**A table of crystals that contain magnesium with their density, effective hole mass and volume per atom**

Below are the density, effective hole mass and volume per atom of 9 crystals that contain magnesium. We calculated them with r2SCAN, using VASP. The mean atomic mass is not a calculated result. It follows directly from the formula.

| crystal | structure | density (g/cm³) | hole mass (mₑ) | mean atomic mass (u) | volume per atom (Å³) |
|---|---|---|---|---|---|
| CsMgBi | P4/nmm | 5.248 | 0.4 | 122.06 | 38.63 |
| MgZn2PbTe4 | P-4m2 | 5.324 | 0.7 | 109.08 | 34.02 |
| Mg3Zn2Cd3Te8 | Pm | 4.922 | 0.3 | 97.61 | 32.93 |
| Mg2Zn2Te3Se | Fmm2 | 4.541 | 0.4 | 80.14 | 29.31 |
| Cs3Mg3Br5Cl4 | P-1 | 3.716 | 1.4 | 67.53 | 30.18 |
| Ca8MgCdSe10 | P3m1 | 3.354 | 0.4 | 62.35 | 30.87 |
| MgCdGeSnO6 | R3 | 6.424 | 2.0 | 42.40 | 10.96 |
| MgZn3O4 | Cm | 4.982 | 0.8 | 35.56 | 11.85 |
| NaLiMg2F6 | Amm2 | 3.121 | 2.3 | 19.25 | 10.24 |

Compare the mean atomic mass with the volume per atom. In most cases the crystal whose mean atomic mass is higher also has the larger volume per atom. Mg2Zn2Te3Se and Ca8MgCdSe10 break the pattern. With 80.14 u against 62.35 u, Mg2Zn2Te3Se has the higher mean atomic mass. Its volume per atom of 29.31 Å³ is smaller than the 30.87 Å³ of Ca8MgCdSe10. Split the table in two. The 3 crystals that contain tellurium have a mean volume per atom of 32.09 Å³. The others have a mean of 22.12 Å³.